Below are 10 crystals of space group P6_3mc that contain carbon with their formation energy, lattice parameter a, density and density of states near the Fermi level. All values were calculated in VASP 6.6.1 at the PBEsol level.

```
crystal,formation energy (eV/atom),a (Å),density (g/cm³),DOS within 0.2 eV of the Fermi level (states/eV per atom)
RuWCN,0.172,2.869,12.6,0.64
TaNbCN,-0.952,3.101,11.3,0.30
CrAlWC,-0.137,2.914,9.5,0.73
RuMoCN,0.115,2.867,9.2,0.76
ScTaInC,-0.615,3.208,9.0,0.28
TaGeC2,0.390,3.288,8.7,0.29
VRuCN,-0.200,2.800,8.0,0.64
NbCrAlC,-0.355,2.975,6.1,0.54
Ge3C,0.559,3.587,5.6,0.17
NbSiC2,0.132,3.202,4.9,0.42
```

There is a general tendency here for a higher density of states near the Fermi level to go with a smaller lattice parameter a. CrAlWC goes against this: its density of states near the Fermi level is higher than that of VRuCN (0.73 states/eV per atom against 0.64 states/eV per atom), yet its lattice parameter a of 2.914 Å is larger than the 2.800 Å of VRuCN.